Table of elastic constant C13 and lattice parameter a for crystals of space group P3m1 that contain nitrogen

The table below lists the elastic constant C13 and lattice parameter a of 10 crystals of space group P3m1 that contain nitrogen. All values were calculated with HSE06 in the unnamed code.

<table>
<tr><th>crystal</th><th>C13 (GPa)</th><th>a (Å)</th></tr>
<tr><td>WMoN2</td><td>271</td><td>2.9238</td></tr>
<tr><td>NbVN2</td><td>214</td><td>3.0556</td></tr>
<tr><td>AlWN2</td><td>162</td><td>2.9629</td></tr>
<tr><td>NbGaN2</td><td>131</td><td>3.1773</td></tr>
<tr><td>ZrCuN2</td><td>99</td><td>3.2688</td></tr>
<tr><td>ZrCdN2</td><td>92</td><td>3.3371</td></tr>
<tr><td>ZrZnN2</td><td>92</td><td>3.2712</td></tr>
<tr><td>MgTiN2</td><td>77</td><td>3.0662</td></tr>
<tr><td>MgZrN2</td><td>75</td><td>3.2719</td></tr>
<tr><td>MgHfN2</td><td>75</td><td>3.2494</td></tr>
</table>

As a rule, where the lattice parameter a is larger, the elastic constant C13 is lower. ZrCuN2 and MgTiN2 go against this tendency: ZrCuN2 has the larger lattice parameter a (3.2688 Å against 3.0662 Å), yet its elastic constant C13 is higher, 99 GPa against 77 GPa.